Using UPET 0.3.1 at the PET-OMAD-S level, we obtain the shear modulus and volume per atom for 16 crystals that contain germanium. The table below summarizes them.

```
crystal                    shear modulus (GPa)  volume per atom (Å³)
ZrSi2GeO8 (Pm)                             144                 9.412
SiGe3Sn2N8 (Cm)                            142                10.745
Si4GeSnC6 (Cm)                             140                11.465
Hf3WSi5Ge3 (P2)                             98                15.661
SiGe5C4 (Cm)                                60                13.441
PdPt3Si2Ge2 (Pm)                            59                15.448
PdIrGe2 (Pmc2_1)                            58                15.595
CdGeN2 (P3m1)                               50                13.373
Ge3Sn3N8 (C2)                               50                12.976
Si9Ge (R3m)                                 49                20.265
Ge7C (C2/m)                                 47                19.698
Si4Ge3Sn (Pm-3m)                            35                18.520
Ge8Se5S3 (P2/m)                             34                20.575
GeSn3 (P2/m)                                19                31.660
Hg2GeSe4 (Aem2)                             14                26.006
CsGeI3 (cubic perovskite)                   12                39.663
```

Among these crystals, ZrSi2GeO8 has the highest shear modulus, 144 GPa, and CsGeI3 the lowest, 12 GPa. The volume per atom and the shear modulus largely run against each other: where the volume per atom is larger, the shear modulus is usually lower.

One exception concerns Hf3WSi5Ge3 and Ge3Sn3N8: Hf3WSi5Ge3 has the larger volume per atom, 15.661 Å³ compared with 12.976 Å³, but its shear modulus, 98 GPa, is higher than the 50 GPa of Ge3Sn3N8. Averaged over the 8 crystals that contain silicon, the shear modulus is 91 GPa. For the rest of the table it is 36 GPa.